### The bulk modulus, elastic constant C44, elastic constant C11 and volume per atom of crystals of space group P3m1

The table below lists the bulk modulus, elastic constant C44, elastic constant C11 and volume per atom of 9 crystals of space group P3m1, calculated with PET-OMat-S in UPET.

```
crystal       bulk modulus (GPa)  C44 (GPa)  C11 (GPa)  volume per atom (Å³)
HfTiTa2Nb2C6                 275        201      506.0                 11.33
Zr2HfTaNb2N6                 266        167      397.4                 11.45
Sc3Al2GaN6                   154         63      250.0                 12.79
AlCoAg                       110         37      175.7                 14.47
MnZn2CdO4                    108         28      149.4                 13.96
CoCuSnBi                      81         45      122.8                 19.20
In2Ni2Bi                      71          5      114.1                 19.92
GaIn2P3                       62         31      112.3                 24.58
MgCd2Te2Se                    37         12       59.0                 33.40
```

The elastic constant C11 is highest for HfTiTa2Nb2C6, where it reaches 506.0 GPa, and lowest for MgCd2Te2Se, where it comes to 59.0 GPa. Here the bulk modulus and the elastic constant C11 put the crystals in the same order throughout, with no exception.